### Crystals that contain potassium and their band gap and effective electron mass

All entries are calculated values: the band gap and effective electron mass of 7 crystals that contain potassium, computed with AM05 using VASP 6.6.1. Prior to these calculations, all structures were relaxed with r2SCAN.

```
crystal            band gap (eV)  electron mass (mₑ)
K2SnBr6 (Fm-3m)             1.19                 0.3
KNaLi6Pb2O8 (P1)            1.63                 0.4
K3SbS4 (I-43m)              2.26                 0.5
Rb2KInF6 (Fm-3m)            5.53                 0.6
KLaZr2O6 (P4/mmm)           3.01                 0.6
KLiNb2O6 (R3m)              2.54                 0.8
CsKNb2O6 (R3m)              2.79                 1.5
```

With 5.53 eV, Rb2KInF6 has the largest band gap of all entries, whereas the band gap of K2SnBr6, 1.19 eV, is the smallest. Effective electron mass and band gap are positively correlated in this set: crystals whose effective electron mass is larger mostly have a larger band gap. One exception concerns CsKNb2O6 and Rb2KInF6. The effective electron mass is larger for CsKNb2O6 (1.5 mₑ) than for Rb2KInF6 (0.6 mₑ), whereas the band gap is smaller for CsKNb2O6 (2.79 eV) than for Rb2KInF6 (5.53 eV).